## Computed effective hole mass, band gap and effective electron mass for crystals that contain tellurium

In PySCF 2.15.1, with PBEsol, the effective hole mass, band gap and effective electron mass were calculated for 7 crystals that contain tellurium, and the table reports the results. Before these calculations, all structures were relaxed with PBE. The column of mean atomic mass needs no calculation, since it follows from the formula.

```
crystal,structure,hole mass (mₑ),band gap (eV),mean atomic mass (u),electron mass (mₑ)
LaTeBr,Pnma,0.505,0.59,115.47,0.486
La2Te2BrCl,Pmc2_1,0.564,0.60,108.06,0.453
La2Te2BrCl,P2_1/c,0.553,0.63,108.06,0.452
LaTeCl,Pnma,0.620,0.71,100.65,0.429
GeSn2Te2Se,P3m1,0.169,0.37,107.37,0.363
Ge3SnTe2S2,Pm,0.325,0.55,81.99,0.172
Ge2PbTe3,P-3m1,0.070,0.44,122.54,0.091
```

In general, a larger band gap goes with a larger effective hole mass in this table. Compare La2Te2BrCl (P2_1/c) and La2Te2BrCl (Pmc2_1). Although the band gap of La2Te2BrCl (P2_1/c) is larger (0.63 eV against 0.60 eV), its effective hole mass (0.553 mₑ) is smaller than the 0.564 mₑ of La2Te2BrCl (Pmc2_1). The largest band gap in the table belongs to LaTeCl (0.71 eV), the smallest to GeSn2Te2Se (0.37 eV). On average, the band gap is 0.63 eV for the 4 crystals that contain lanthanum and 0.45 eV for the rest.

Usually, PBEsol gives band gaps that are smaller than those measured.